Calculated lattice parameters a of crystals of space group F-43m that contain germanium

Calculations were carried out with VASP 6.6.1 at the PBE level for 12 crystals of space group F-43m that contain germanium. The lattice parameters a obtained are listed below. The column for the mean atomic mass is given by the formula and does not depend on the calculations.

| crystal | mean atomic mass (u) | a (Å) |
|---|---|---|
| YGeF5 | 37 | 7.70 |
| Ga2GeO5 | 37 | 8.17 |
| Ge2Sb | 89 | 6.73 |
| Ge2Sn | 88 | 6.73 |
| Ta4IrGe | 165 | 7.60 |
| CaGe4N | 57 | 7.67 |
| PtSi4Ge | 63 | 7.27 |
| HoGe4Bi | 111 | 8.06 |
| Rb2Ge | 81 | 8.40 |
| PtSiGe4 | 86 | 7.69 |
| GeSb4Se | 106 | 8.72 |
| GeB4P | 24 | 6.22 |

The lattice parameter a and the mean atomic mass appear to be unrelated within this set. Although Ta4IrGe and CaGe4N have almost equal lattice parameters a (7.60 Å and 7.67 Å), a clear difference in the mean atomic mass is found, with 165 u against 57 u.